For 10 films that contain sulfur, the minimum direct gap and electron affinity were calculated with PBE+D4 in CP2K 2026.2, and the results are collected in the following table. The crystal structures had been relaxed beforehand with PBEsol.

```
crystal         crystal structure    film  minimum direct gap (eV)  electron affinity (eV)
CsAg3S2(100)                 C2/m  21.9 Å                    0.470                    3.49
Au2S3(010)                   Fdd2   7.1 Å                    0.534                    4.81
ZnS(10-10)                 P6_3mc   7.6 Å                    1.002                    4.05
BaCa2S3(11-20)              P-3m1   6.2 Å                    1.456                    2.40
Na2S(001)                    Pnma   4.2 Å                    1.621                    1.37
Zn2HgSeS2(100)               Imm2   5.9 Å                    1.678                    4.03
Zn3SeS2(100)                 Imm2   5.8 Å                    2.356                    3.60
Zn2SeS(11-20)                P3m1   7.8 Å                    2.475                    3.53
Mg3Te2S(11-20)               P3m1   4.4 Å                    2.665                    3.26
CdZnS2(11-20)                P3m1   3.9 Å                    2.756                    3.52
```

Of all entries, the electron affinity of Au2S3(010) is the largest, with 4.81 eV. The electron affinity of Na2S(001) is the smallest, with 1.37 eV. Within this set of crystals, the minimum direct gap shows no evident dependence on the electron affinity.